Calculation record: formation energy, bulk modulus and Debye temperature of crystals that contain titanium

Listed below are 17 crystals that contain titanium with their formation energy, bulk modulus and Debye temperature, calculated in SevenNet 0.13.0 at the SevenNet-0+D3(BJ) level.

```
crystal      structure  formation energy (eV/atom)  bulk modulus (GPa)  elastic Debye temperature (K)
HfTiSe4           P2_1                       −1.13               59.01                         217.25
TiSi3Sn2O12         P2                       −2.39               22.91                         284.53
Ba2TiPbO6       P4/mmm                       −2.50              129.19                         451.77
Ti2Si3SnO12         P1                       −2.65               18.65                         312.07
BaSrTiSnO6       F-43m                       −2.80              159.96                         546.89
BaSrHfTiO6        Pmmm                       −3.36              170.81                         530.85
Hf2TiSnO8         Immm                       −3.01              199.00                         497.37
TiO2          I4_1/amd                       −3.10              182.30                         532.36
ZrTi3S4O4           Cm                       −2.15               29.91                         273.20
NaTi2BiO6        Fm-3m                       −2.45              182.81                         549.65
Mg2TiSiO6           R3                       −2.92              175.51                         751.40
Sc2TiSiO7           Cm                       −3.31              131.19                         572.67
TiSiO4            R-3m                       −2.82              114.27                         476.41
SrTi2PbO6        Fm-3m                       −2.83              173.54                         547.02
Hf3TiSe8            P1                       −1.19               60.93                         218.70
Ti2SiGeO8         Imm2                       −2.62              237.53                         775.43
TiSiO4              P2                       −2.91               15.82                         354.43
```

The bulk modulus and the Debye temperature tend to rise together: where the bulk modulus is higher, the Debye temperature is mostly higher as well. The tendency does not hold for Hf2TiSnO8 compared with Sc2TiSiO7. Although the bulk modulus of Hf2TiSnO8 is higher, at 199.00 GPa against 131.19 GPa, its Debye temperature of 497.37 K is lower than the 572.67 K of Sc2TiSiO7. The Debye temperature ranges from 217.25 K for HfTiSe4 to 775.43 K for Ti2SiGeO8.